Band gap and electron affinity for a set of films with (110) faces that contain oxygen

This table gives the band gap and electron affinity for 13 films with (110) faces that contain oxygen. The values come from calculations with HSE06@PBE, done in GPAW 26.7.0. All structures had first been relaxed with PBEsol.

```
crystal,crystal structure,film,band gap (eV),electron affinity (eV)
Si4SbN3O2(110),–,"9 Å, Sb at the surface",1.199,4.135
Sn3Se3S2O(110),–,"8 Å, O at the surface",1.372,5.014
Hf3Sn3S10O2(110),–,"8 Å, O at the surface",1.675,4.837
Ge2N2O(110),Cmc2_1,9.8 Å,3.345,4.172
Zn2GeO4(110),I-42d,10.1 Å,3.465,5.826
MgO(110),rock salt,8.9 Å,3.670,2.327
In2Si2O7(110),C2/m,5.2 Å,3.948,4.711
ZrHfO4(110),I4_1/a,5.4 Å,4.764,1.658
HfO2(110),I4_1/amd,7.0 Å,5.093,2.050
Zr3Hf2O10(110),–,"7 Å, Hf at the surface",5.248,2.005
YNbO4(110),C2/c,9.5 Å,5.366,1.109
Lu2Si2O7(110),C2/m,15.8 Å,5.952,2.087
BeO(110),P4_2/mnm,8.2 Å,7.043,1.443
```

The band gap of BeO(110) is 7.043 eV, the largest in the table. The band gap of Si4SbN3O2(110) is 1.199 eV, the smallest. Crystals with a larger band gap mostly have a smaller electron affinity. There are exceptions. The tendency fails for Zn2GeO4(110) and Si4SbN3O2(110). Of the two, Zn2GeO4(110) has the larger band gap, with 3.465 eV against 1.199 eV. But the electron affinity of Zn2GeO4(110) is larger: 5.826 eV against 4.135 eV.